**Density of states at the Fermi level and Fermi velocity of crystals of three elements**

The density of states at the Fermi level and Fermi velocity of 8 crystals of three elements were calculated with r2SCAN in the unnamed plane-wave code, and the results are collected in the following table. The calculations were performed on structures relaxed beforehand with PBE. The mean atomic mass is included for reference. It is derived from the formula rather than from the calculations.

```
crystal           mean atomic mass (u)  DOS at the Fermi level (states/eV per atom)  mean Fermi velocity (×10⁵ m/s)
Cd2BiBr (P-6m2)                    128                                         0.47                            5.55
CaZrSi2 (Amm2)                      47                                         0.42                            4.58
AlGaFe2 (P4/mmm)                    52                                         1.02                            3.10
Cu2BiBr (P-6m2)                    104                                         0.30                            5.93
Mn2AlGa (Pmmm)                      52                                         0.48                            4.89
FeCoNi2 (P4/mmm)                    58                                         0.62                            3.99
FeCoPd2 (P4/mmm)                    82                                         0.45                            5.45
Si2GeC (R3m)                        35                                         0.20                            7.28
```

No crystal in the table exceeds the Fermi velocity of Si2GeC (7.28 ×10⁵ m/s), and none falls below that of AlGaFe2 (3.10 ×10⁵ m/s). Fermi velocity and density of states at the Fermi level are negatively correlated in this set: crystals whose Fermi velocity is higher mostly have a lower density of states at the Fermi level. This does not apply to every pair. Cd2BiBr has a higher Fermi velocity than CaZrSi2 (5.55 ×10⁵ m/s and 4.58 ×10⁵ m/s) and nevertheless a higher density of states at the Fermi level (0.47 states/eV per atom and 0.42 states/eV per atom). Averaged over the 3 crystals that contain iron, the Fermi velocity is 4.18 ×10⁵ m/s. For the remaining crystals the mean is 5.65 ×10⁵ m/s.